Here we look at 11 crystals with the antifluorite structure. Their maximum zone-centre phonon frequency without LO shift and volume per atom were calculated with r2SCAN, using GPAW 26.7.0, and are collected in the table.

| crystal | max. phonon at Γ, no LO shift (cm⁻¹) | volume per atom (Å³) |
|---|---|---|
| V2Co | 258.68 | 14.07 |
| Al2Pt | 294.96 | 17.24 |
| Li2Se | 348.45 | 18.06 |
| Al2Au | 263.36 | 18.20 |
| In2Ni | 179.93 | 19.45 |
| In2Au | 120.96 | 23.66 |
| Ag2Pb | 119.40 | 24.41 |
| Mg2Sn | 228.06 | 25.71 |
| Mg2Pb | 220.54 | 26.51 |
| Na2Te | 155.56 | 32.17 |
| In2Pb | 86.29 | 32.42 |

- The maximum zone-centre phonon frequency without LO shift ranges from 86.29 cm⁻¹ for In2Pb up to 348.45 cm⁻¹ for Li2Se.
- Crystals with a larger volume per atom mostly have a lower maximum zone-centre phonon frequency without LO shift.
- A case that runs against it is Mg2Pb, whose volume per atom of 26.51 Å³ exceeds the 23.66 Å³ of In2Au, while its maximum zone-centre phonon frequency without LO shift of 220.54 cm⁻¹ is higher than the value for In2Au, 120.96 cm⁻¹.